## Calculated defect formation energy, maximum shift of a host atom and outward shift of the neighbours of point defects in crystals that contain phosphorus

The table lists defect formation energy, maximum shift of a host atom and outward shift of the neighbours for 8 point defects in crystals that contain phosphorus, calculated with PBEsol in VASP.

| crystal | crystal structure | defect | defect formation energy (eV) | max. shift of a host atom (Å) | mean outward shift of neighbours (Å) |
|---|---|---|---|---|---|
| GaIn3As3P | Pmm2 | As-on-Ga antisite, cell of 32 atoms | 1.753 | 0.14 | 0.108 |
| In4AsPN2 | I-42m | As-on-P antisite, cell of 32 atoms | 0.243 | 0.06 | 0.061 |
| Ga4Sb2AsP | P3m1 | Ga-on-P antisite, cell of 32 atoms | 1.392 | 0.07 | 0.002 |
| GaBP2 | P3m1 | B-on-P antisite (next to 3 B and 1 Ga), cell of 36 atoms | 2.240 | 0.33 | -0.220 |
| AlGa5As4P2 | R3 | P vacancy (next to 4 Ga), cell of 23 atoms | 3.315 | 0.47 | -0.239 |
| P2O5 | Fdd2 | O vacancy (site 3 of 3), cell of 41 atoms | 1.564 | 0.36 | -0.254 |
| Ga2AsP | P-4m2 | Ga vacancy, cell of 31 atoms | 3.733 | 0.39 | -0.262 |
| Al2Ga3As3P2 | R3m | As vacancy (next to 4 Ga), cell of 29 atoms | 3.136 | 0.54 | -0.311 |

The outward shift of the neighbours is largest for the As-on-Ga antisite in GaIn3As3P (0.108 Å) and smallest for the As vacancy in Al2Ga3As3P2 (-0.311 Å). A larger maximum shift of a host atom mostly goes with a smaller outward shift of the neighbours in this set. An exception is the As-on-Ga antisite in GaIn3As3P: its maximum shift of a host atom is larger than that of the As-on-P antisite in In4AsPN2 (0.14 Å against 0.06 Å), but its outward shift of the neighbours is larger (0.108 Å against 0.061 Å). The defects considered carry no charge. Atoms added or removed are exchanged with the pure elements.